For 8 crystals that contain indium, the minimum direct gaps given here come from G0W0@PBEsol calculations run in VASP 6.6.1. Before these calculations, all structures had been relaxed with LDA. The formula alone fixes the mean atomic mass, so this column is not a computed result.

```
crystal    structure  mean atomic mass (u)  minimum direct gap (eV)
GaIn2P3         Imm2                    65                    1.677
YAlIn2N4        P2/m                    50                    1.553
GaIn2N3        P-3m1                    57                    1.546
InAlN2          R-3m                    42                    3.507
AlGaIn2O6      P-6m2                    42                    4.105
GaInCu2O4       P2/m                    47                    1.935
InCuO2      P6_3/mmc                    53                    2.048
GaInN2         P-4m2                    53                    1.138
```

The minimum direct gap of AlGaIn2O6, 4.105 eV, is the largest minimum direct gap listed, while that of GaInN2, 1.138 eV, is the smallest minimum direct gap. The minimum direct gap tends to run against the mean atomic mass: a higher mean atomic mass usually comes with a smaller minimum direct gap. GaIn2P3 and GaInN2 go against this tendency: GaIn2P3 has the higher mean atomic mass (65 u against 53 u), yet its minimum direct gap is larger (1.677 eV against 1.138 eV). The calculations cover crystals that may never have been made. They do not show which of them can be prepared.